We calculated the band gaps of 10 crystals that contain molybdenum with LDA, using the unnamed code, and the results are listed below. The mean atomic mass does not come out of the calculations but follows from the chemical formula.

```
crystal	structure	mean atomic mass (u)	band gap (eV)
MoTe2	P2_1/m	117.05	0.00
SrMoO4	I4_1/a	41.26	3.71
PtMo	Pmma	145.52	0.00
MoSe2	P6_3/mmc	84.63	0.75
MoSi2	I4/mmm	50.71	0.00
MoSe2	R3m	84.63	0.79
Na2MoO4	spinel	29.42	4.50
Na2MoO4	Fddd	29.42	4.09
Mo3Si	Pm-3n	78.98	0.00
MoI2	Cmce	116.58	1.66
```

Crystals that contain oxygen (3 of them) have a mean band gap of 4.10 eV, whereas the other crystals average 0.46 eV. On the whole, a larger band gap goes with a lower mean atomic mass in this table. Expect some exceptions. An example that breaks the pattern: MoI2 (band gap 1.66 eV, mean atomic mass 116.58 u) and MoSi2 (band gap 0.00 eV, mean atomic mass 50.71 u). Although the band gap of MoI2 is larger, its mean atomic mass is higher.

As a rule, LDA underestimates band gaps relative to measurement.